For 8 crystals of space group Pmmm that contain oxygen, we calculated the minimum direct gap and formation energy with PBE, using GPAW. The results are collected in the table.

| crystal | minimum direct gap (eV) | formation energy (eV/atom) |
|---|---|---|
| GeSnO4 | 0.406 | -1.55 |
| Ge3SnO8 | 0.713 | -1.56 |
| Si2SnPbO8 | 0.146 | -1.59 |
| W3MoO12 | 0.386 | -2.05 |
| ZrSiGe2O8 | 1.284 | -2.17 |
| TiGeO4 | 1.303 | -2.29 |
| ZrGeO4 | 0.819 | -2.40 |
| Hf2SiGeO8 | 1.643 | -2.62 |

If you compare the minimum direct gap and the formation energy column, you will see that a larger minimum direct gap mostly goes with a lower formation energy. Not every pair fits. Take GeSnO4 (minimum direct gap 0.406 eV, formation energy -1.55 eV/atom) and Si2SnPbO8 (minimum direct gap 0.146 eV, formation energy -1.59 eV/atom): GeSnO4 has the larger minimum direct gap, yet its formation energy is higher. The highest formation energy in the table belongs to GeSnO4 and the lowest formation energy to Hf2SiGeO8. The calculations say nothing about whether each of these crystals can be made. Some of them have so far existed only on paper.